The table below lists density of states near the Fermi level, band gap and mean nearest-neighbour distance for 9 crystals that contain zinc, calculated with AM05 in Quantum ESPRESSO 7.5.

\begin{tabular}{lrrrr}
\hline
crystal & structure & DOS within 0.2 eV of the Fermi level (states/eV per atom) & band gap (eV) & mean nearest-neighbour distance (Å) \\
\hline
ZnAgP & half-Heusler & 0.09 & 0.000 & 2.552 \\
ZnAuAs & half-Heusler & 0.26 & 0.000 & 2.645 \\
ZnAu & NiAs type & 0.26 & 0.000 & 2.638 \\
YZn5 & P6/mmm & 0.31 & 0.000 & 2.621 \\
ZnAl3 & Cu3Au type & 0.36 & 0.000 & 2.807 \\
Zn4TeSe3 & Pm-3m & 0.38 & 0.000 & 2.689 \\
LaZn5 & P6/mmm & 0.38 & 0.000 & 2.678 \\
ZnPt3 & Cu3Au type & 0.84 & 0.000 & 2.734 \\
YZn & CsCl type & 1.13 & 0.000 & 3.052 \\
\hline
\end{tabular}

There is a positive tendency between mean nearest-neighbour distance and density of states near the Fermi level. Where the mean nearest-neighbour distance is larger, the density of states near the Fermi level is mostly higher too. The tendency breaks for ZnAuAs and YZn5. Although the mean nearest-neighbour distance of ZnAuAs (2.645 Å) is larger than that of YZn5 (2.621 Å), the density of states near the Fermi level of ZnAuAs (0.26 states/eV per atom) is lower than that of YZn5 (0.31 states/eV per atom). Mean nearest-neighbour distance ranges from 2.552 Å for ZnAgP to 3.052 Å for YZn.

Expect the AM05 band gaps to be smaller than experiment, as is usual for this method.